We look at 12 crystals of space group R3m that contain arsenic. Their volume per atom, density and formation energy were calculated with PBEsol. The code was VASP.

```
crystal,volume per atom (Å³),density (g/cm³),formation energy (eV/atom)
Hg2AsI,33.42,7.5,-0.129
KSiAsO,31.55,2.1,-0.530
AlIn6As2N5,17.73,6.3,0.025
Al4CdAs4S,23.21,4.0,-0.486
Al2Ga2As3P,22.16,4.2,-0.400
ZnSnAs2,25.01,5.5,-0.116
Al4InSb2As3,26.46,4.3,-0.225
ZnGeAsP,21.17,4.8,-0.128
Sb3AsS3,27.70,4.6,-0.066
Ga2SbAs,25.65,5.4,-0.184
Fe2AsBr,16.55,6.7,0.230
In3B2As5,22.07,5.6,0.211
```

Formation energy and density tend to go together. Where the formation energy is higher, the density is usually higher too. Compare Sb3AsS3 with Hg2AsI. Sb3AsS3 has the higher formation energy: -0.066 eV/atom against -0.129 eV/atom. Its density is lower, though: 4.6 g/cm³ against 7.5 g/cm³.